Calculations with r2SCAN+rVV10+SOC in the unnamed plane-wave code provided the mean nearest-neighbour distance and formation energy of 12 crystals of four elements, which are presented in the following table. The mean atomic mass requires no calculation of the kind reported here, since it is fixed by the chemical formula. It should be kept in mind that such calculations do not show whether every one of these crystals can be synthesised. Some are known only on paper.

| crystal | structure | mean nearest-neighbour distance (Å) | mean atomic mass (u) | formation energy (eV/atom) |
|---|---|---|---|---|
| GeBi2Sb2Te7 | P3m1 | 3.0320 | 135.61 | -0.134 |
| LaCuAuGe2 | I-4m2 | 2.6676 | 108.94 | -0.641 |
| GeBi2Te2S2 | Imm2 | 2.6509 | 115.70 | -0.135 |
| CaCdPF | P4/nmm | 2.5173 | 50.62 | -1.961 |
| Ga2Cu2Te3S | C2 | 2.3996 | 85.17 | -0.397 |
| GaCuTeS | Cc | 2.3610 | 73.23 | -0.503 |
| Mg2GaAgS4 | I-42m | 2.3521 | 44.31 | -1.190 |
| MgBeSi2As4 | I-4 | 2.3473 | 48.65 | -0.305 |
| Mg2GaAuS4 | I-42m | 2.3456 | 55.44 | -1.093 |
| YSc2In2N5 | Imm2 | 2.2814 | 47.85 | -1.269 |
| YSc2Ga2N5 | Imm2 | 2.1744 | 38.83 | -1.288 |
| YSc2Al2N5 | Imm2 | 2.1343 | 30.28 | -1.684 |

A positive relation between formation energy and mean atomic mass is apparent. Crystals whose formation energy is higher generally have a higher mean atomic mass, though not in every case. An exception is Mg2GaAgS4. Its formation energy (-1.190 eV/atom) is higher than that of CaCdPF (-1.961 eV/atom), yet its mean atomic mass, 44.31 u, is lower than the 50.62 u of CaCdPF. Along the series YSc2Al2N5 -1.684 eV/atom, YSc2Ga2N5 -1.288 eV/atom, YSc2In2N5 -1.269 eV/atom, in which one element moves down a group of the periodic table, the formation energy rises at each step.